The table lists work function, surface energy and density of states near the Fermi level for 12 films that contain tantalum, calculated with PBE in SIESTA.

| crystal | crystal structure | film | work function (eV) | surface energy (J/m²) | DOS within 0.2 eV of the Fermi level (states/eV per atom) |
|---|---|---|---|---|---|
| HfTa2C3(001) | Immm | 9.6 Å | 4.002 | 3.76 | 0.356 |
| Ta2NbC3(10-10) | P-3m1 | 13.7 Å | 3.974 | 3.37 | 0.292 |
| TiTaRe2(110) | Heusler | 6.7 Å | 4.319 | 3.33 | 1.147 |
| TiTa2W3(100) | P2/m | 8.4 Å | 3.433 | 3.33 | 1.097 |
| TaV(100) | Cmmm | 9.7 Å | 3.012 | 2.57 | 1.076 |
| Ta2NbSi6(001) | C222 | 19.8 Å | 4.050 | 2.47 | 0.583 |
| TaNbC2(11-20) | P-6m2 | 7.4 Å | 3.724 | 2.38 | 0.546 |
| Ta3Mo3N4(110) | P4mm | 4.3 Å | 3.078 | 2.04 | 0.892 |
| TiTaN2(10-10) | P-3m1 | 5.1 Å | 3.713 | 1.97 | 0.689 |
| TiTaSi2(11-20) | R-3m | 7.2 Å | 4.355 | 1.86 | 0.766 |
| TaC(001) | rock salt | 4.5 Å | 3.045 | 1.82 | 0.315 |
| TaFeN2(11-20) | P-6m2 | 5.9 Å | 3.488 | 1.68 | 0.728 |

No clear link between the density of states near the Fermi level and the work function appears here. The highest density of states near the Fermi level is found for TiTaRe2(110) and the lowest density of states near the Fermi level for Ta2NbC3(10-10), at 1.147 states/eV per atom and 0.292 states/eV per atom.